## Sheets that contain arsenic: energy above the bulk, band gap and mean nearest-neighbour distance

We calculated energy above the bulk, band gap and mean nearest-neighbour distance for 8 sheets that contain arsenic. All values come from r2SCAN+D3(BJ) calculations carried out in the unnamed plane-wave code.

<table>
<tr><th>crystal</th><th>form</th><th>energy above the bulk (J/m²)</th><th>band gap (eV)</th><th>mean nearest-neighbour distance (Å)</th></tr>
<tr><td>As2Te2S</td><td>single layer</td><td>0.354</td><td>1.126</td><td>2.75</td></tr>
<tr><td>Ga2AsI</td><td>2 layers</td><td>0.269</td><td>0.000</td><td>2.53</td></tr>
<tr><td>Hg3AsSe3SI</td><td>3 layers</td><td>0.434</td><td>0.973</td><td>2.51</td></tr>
<tr><td>Sn2AsPCl2</td><td>3 layers</td><td>0.355</td><td>0.000</td><td>2.41</td></tr>
<tr><td>As2Se3</td><td>3 layers</td><td>0.357</td><td>1.756</td><td>2.40</td></tr>
<tr><td>Ge3As2P</td><td>2 layers</td><td>0.366</td><td>1.234</td><td>2.39</td></tr>
<tr><td>GeAsSe</td><td>single layer</td><td>0.301</td><td>2.268</td><td>2.39</td></tr>
<tr><td>AsSe2</td><td>single layer</td><td>0.303</td><td>2.032</td><td>2.37</td></tr>
</table>

The highest energy above the bulk in the table belongs to Hg3AsSe3SI (0.434 J/m²), the lowest to Ga2AsI (0.269 J/m²). Within this set, there is no evident tendency linking band gap with energy above the bulk.